Here we have 11 crystals of four elements, and for each one the table lists the effective hole mass, volume per atom and transverse speed of sound, all calculated with PBEsol in VASP 6.6.1.

| crystal | hole mass (mₑ) | volume per atom (Å³) | transverse speed of sound (km/s) |
|---|---|---|---|
| LaSc2S4I (P4/mmm) | 0.605 | 29.780 | 2.05 |
| ZnBeCdSe3 (P3m1) | 0.303 | 22.340 | 2.19 |
| ZrTiPd2Sn2 (P-4m2) | 0.752 | 20.105 | 2.65 |
| SiGe2SnO8 (P2/m) | 1.401 | 9.688 | 4.62 |
| Sc2AlGaN4 (P4/mmm) | 0.252 | 10.206 | 5.68 |
| NaGa2TlTe4 (I422) | 0.476 | 28.485 | 1.57 |
| GaCu2BS4 (I-42m) | 0.385 | 15.928 | 3.26 |
| La2MgSiO6 (R-3) | 1.758 | 10.940 | 3.02 |
| Rb2KAu3Sb2 (R-3m) | 0.458 | 31.613 | 1.03 |
| MgAl4HgO8 (F-43m) | 0.879 | 10.235 | 3.69 |
| Al2AgAsSe2 (I-4m2) | 0.280 | 23.756 | 2.22 |

As a rough rule in this table, a larger volume per atom goes along with a lower transverse speed of sound, with some exceptions. Take LaSc2S4I and NaGa2TlTe4, though. The volume per atom of LaSc2S4I is larger, 29.780 Å³ to 28.485 Å³, but its transverse speed of sound, at 2.05 km/s, is higher than the 1.57 km/s of NaGa2TlTe4. Now Sc2AlGaN4 and MgAl4HgO8 are almost equal in volume per atom, 10.206 Å³ and 10.235 Å³, yet their transverse speed of sound differs clearly, 5.68 km/s against 3.69 km/s. Of all the crystals here, Sc2AlGaN4 gives the highest transverse speed of sound, 5.68 km/s, and Rb2KAu3Sb2 the lowest transverse speed of sound, 1.03 km/s.